Calculations with MACE-MPA-0 in MACE gave the mean nearest-neighbour distance and surface energy of the 11 films that contain sulfur shown below.

| crystal | crystal structure | film | mean nearest-neighbour distance (Å) | surface energy (J/m²) |
|---|---|---|---|---|
| CdHg4S5(100) | I-4m2 | 4.2 Å | 2.5029 | 0.143 |
| ZnHgTeS(11-20) | R3m | 8.6 Å | 2.4496 | 0.158 |
| ZnCdHgS3(11-20) | P3m1 | 4.0 Å | 2.3970 | 0.190 |
| Pb6SeS5(110) | P2/m | 7.4 Å | 2.7377 | 0.289 |
| HfSnS4(010) | Pc | 18.9 Å | 2.5220 | 0.293 |
| Zn2BeS3(11-20) | P3m1 | 7.3 Å | 2.1849 | 0.398 |
| RbFeS2(001) | C2/c | 9.5 Å | 2.4263 | 0.515 |
| Y2Se2S(11-20) | P-6m2 | 8.8 Å | 2.6951 | 0.585 |
| Zr2TeSO2(100) | P2_1 | 17.4 Å | 2.2767 | 0.638 |
| ScS(110) | rock salt | 5.5 Å | 2.5433 | 0.889 |
| Sc3S2(11-20) | R-3m | 7.1 Å | 2.4931 | 1.007 |

The highest surface energy in the table belongs to Sc3S2(11-20) (1.007 J/m²), the lowest to CdHg4S5(100) (0.143 J/m²). Within this set, the mean nearest-neighbour distance does not follow the surface energy in any recognizable way. For the 3 entries that contain mercury, the mean surface energy comes to 0.164 J/m². For the rest it is 0.577 J/m².